## Calculated elastic constant C44, shear modulus and mean nearest-neighbour distance of crystals of space group P4_32_12

We ran PET-OMAD-S calculations in UPET 0.3.1 for 6 crystals of space group P4_32_12 and report their elastic constant C44, shear modulus and mean nearest-neighbour distance in the following table.

```
crystal  C44 (GPa)  shear modulus (GPa)  mean nearest-neighbour distance (Å)
SO2              4                    3                               1.4572
Ba3Ge2          21                   16                               3.0439
Ba3Si2          21                   16                               2.9738
TeO2            32                   32                               1.9879
SiO2            68                   37                               1.6207
CO2            198                  141                               1.3731
```

The highest shear modulus belongs to CO2, at 141 GPa. The lowest belongs to SO2, at 3 GPa.